Change in volume per atom and maximum atomic spin moment computed for point defects in crystals that contain zinc

Here are 10 point defects in crystals that contain zinc with their change in volume per atom and maximum atomic spin moment. The values were calculated with r2SCAN+rVV10, using the unnamed code.

| crystal | crystal structure | defect | change in volume (%) | max. spin moment of an atom (μB) |
|---|---|---|---|---|
| Cu2ZnSnSe4 | I-4 | Ni-doped, cell of 40 atoms | -2.21 | 1.244 |
| ZnGa2O4 | spinel | Ni-doped, cell of 28 atoms | -0.09 | 1.616 |
| Cu2ZnSnS4 | I-42m | Cr-doped, cell of 40 atoms | 0.37 | 3.411 |
| ZnTe | wurtzite | Cr-doped, cell of 36 atoms | 0.41 | 3.813 |
| ZnS | P6_3mc | Cr-doped, cell of 36 atoms | 0.48 | 3.450 |
| ZnO | wurtzite | Pd-doped, cell of 36 atoms | 1.34 | 1.147 |
| ZnAg2SiO4 | Pc | Au-doped, cell of 32 atoms | 1.41 | 0.244 |
| ZnAg2I4 | Pmn2_1 | Bi-doped, cell of 28 atoms | 1.61 | 0.418 |
| ZnGeN2 | R3m | 14.3% Ag | 1.82 | 0.165 |
| TiZnO3 | R3c | Bi-doped, cell of 40 atoms | 3.26 | 0.142 |

The maximum atomic spin moment is largest for Cr-doped ZnTe (3.813 μB) and smallest for Bi-doped TiZnO3 (0.142 μB). The maximum atomic spin moment and the change in volume per atom mostly move in opposite directions here, with a larger maximum atomic spin moment usually meaning a smaller change in volume per atom. The tendency does not hold for Cr-doped ZnTe and Ni-doped Cu2ZnSnSe4. Although Cr-doped ZnTe has a larger maximum atomic spin moment (3.813 μB against 1.244 μB), its change in volume per atom (0.41 %) is larger than that of Ni-doped Cu2ZnSnSe4 (-2.21 %). A further case is Cr-doped ZnS compared with Ni-doped ZnGa2O4. Its maximum atomic spin moment is larger, 3.450 μB rather than 1.616 μB, while its change in volume per atom is larger, 0.48 % rather than -0.09 %. Among the 4 crystals that contain oxygen, the maximum atomic spin moment averages 0.787 μB, while the other crystals average 2.083 μB.